# Crystals that contain cobalt: shear modulus and volume per atom

Calculations with EAM in LAMMPS 22 Jul 2025 give the shear modulus and volume per atom of the 13 crystals that contain cobalt shown in the table.

```
crystal      structure  shear modulus (GPa)  volume per atom (Å³)
Fe4Co3Pt         Im-3m                77.54                  11.4
Fe14CoNi          Cmmm                75.52                  11.7
Co2Ni3Cu3        P-4m2                72.07                  11.3
FeCo         CsCl type                68.39                  11.4
Co4Ni8PdPt        P2/m                67.48                  11.6
Fe2Co2Ni7Pt       Pmm2                66.43                  11.2
Co2Ni2Pt           R3m                60.90                  11.8
FeCoPd2           Pmmm                59.02                  13.2
Co5Pd2            C2/m                54.41                  12.4
Fe2CoNi3Pt2       Pmm2                52.79                  11.7
Co4NiPd3          Amm2                52.61                  12.7
FeCoAu            Pmm2                43.69                  13.2
CoCuAg2           C2/m                42.75                  14.6
```

- Reading down the shear modulus column, the highest value is that of Fe4Co3Pt, 77.54 GPa, and the lowest value is that of CoCuAg2, 42.75 GPa.
- Crystals with a larger volume per atom tend to have a lower shear modulus.
- An exception: Fe14CoNi has a larger volume per atom than Fe2Co2Ni7Pt (11.7 Å³ and 11.2 Å³), but the shear modulus of Fe14CoNi, 75.52 GPa, is higher than that of Fe2Co2Ni7Pt, 66.43 GPa.
- Although the volume per atom of Co4Ni8PdPt (11.6 Å³) nearly equals that of Fe2CoNi3Pt2 (11.7 Å³), the shear modulus differs clearly, 67.48 GPa for Co4Ni8PdPt and 52.79 GPa for Fe2CoNi3Pt2.